We calculated the minimum direct gap and density of 11 crystals that contain nitrogen with r2SCAN, using VASP 6.6.1. The results are given in the table.

```
crystal	structure	minimum direct gap (eV)	density (g/cm³)
La2TaN3O	Immm	0.7	8.25
BiSbN2O	Cc	0.8	7.56
ScGaBN3	P-3m1	0.9	4.31
GaIn2N3	P-3m1	1.1	8.16
Sc3InB2N6	C2	1.2	3.90
ScAlIn2N4	Cmmm	1.5	6.53
CuTeCN	P6_3mc	1.6	3.88
Sc3AlGa3N7	Cm	1.7	5.43
Y3AlN4	Cm	2.3	4.62
ScAl2N3	Immm	2.7	4.15
KH2N	P4_2/ncm	3.1	1.82
```

Of all entries, La2TaN3O has the highest density (8.25 g/cm³). KH2N has the lowest (1.82 g/cm³). Crystals with a larger minimum direct gap mostly have a lower density. Compare ScAlIn2N4 and ScGaBN3. The minimum direct gap is 1.5 eV for ScAlIn2N4 and 0.9 eV for ScGaBN3. The density of ScAlIn2N4, 6.53 g/cm³, is nevertheless higher than that of ScGaBN3, 4.31 g/cm³.